**Computed ionisation energy and minimum direct gap of films that contain zinc**

Listed below are 9 films that contain zinc. For each, the ionisation energy and minimum direct gap were calculated with r2SCAN+D4, using the unnamed plane-wave code. Atomic positions and cells were relaxed beforehand with r2SCAN.

```
crystal,crystal structure,film,ionisation energy (eV),minimum direct gap (eV)
HgZnTe2(11-20),R3m,11.1 Å,5.2,1.2
ZnHgTeSe(11-20),P3m1,4.3 Å,5.8,2.4
MgZn3Cd2O6(10-10),P31m,10.2 Å,5.9,1.5
MgZn2Cd3O6(10-10),P31m,5.1 Å,6.0,1.7
ZnSe(11-20),wurtzite,8.1 Å,6.1,2.7
MgZnSe2(11-20),P3m1,10.4 Å,6.2,2.9
ZnCd2S3(100),C2,6.0 Å,6.2,2.4
Zn2BeSe2S(11-20),P3m1,3.8 Å,6.4,3.6
MgZn4S5(100),Imm2,3.8 Å,6.5,3.5
```

The ionisation energy ranges from 5.2 eV for HgZnTe2(11-20) to 6.5 eV for MgZn4S5(100). The minimum direct gap and the ionisation energy tend to rise together. Where the minimum direct gap is larger, the ionisation energy is mostly higher too. ZnHgTeSe(11-20) and MgZn2Cd3O6(10-10) form an exception. The minimum direct gap of ZnHgTeSe(11-20) is 2.4 eV, against 1.7 eV for MgZn2Cd3O6(10-10). The ionisation energy of ZnHgTeSe(11-20) is 5.8 eV, which is lower than the 6.0 eV of MgZn2Cd3O6(10-10). For the 3 crystals that contain sulfur, the ionisation energy averages 6.4 eV. For all others it averages 5.9 eV.